Below are the elastic constant C12, elastic constant C11 and lattice parameter a of 10 crystals of space group P3m1 that contain sulfur, obtained from GFN1-xTB calculations in tblite.

```
crystal    C12 (GPa)  C11 (GPa)  a (Å)
ZrWSe3S         46.9        131  3.482
TaWMo2S8        44.2        163  3.243
TaW2MoS8        42.9        176  3.221
ZrW3Se5S3       42.6        158  3.359
NbWMo2S8        40.5        155  3.235
NbW2MoS8        39.9        167  3.219
NbW3SeS7        37.7        178  3.209
NbW3Se2S6       34.9        177  3.226
W2SeS3          34.1        200  3.218
W2Mo2TeS7       29.9        190  3.218
```

- The lattice parameter a ranges from 3.209 Å for NbW3SeS7 to 3.482 Å for ZrWSe3S.
- Crystals with a larger lattice parameter a tend to have a lower elastic constant C11.
- NbW3Se2S6 is an exception: its lattice parameter a is larger than that of NbW2MoS8 (3.226 Å against 3.219 Å), yet its elastic constant C11 is higher (177 GPa against 167 GPa).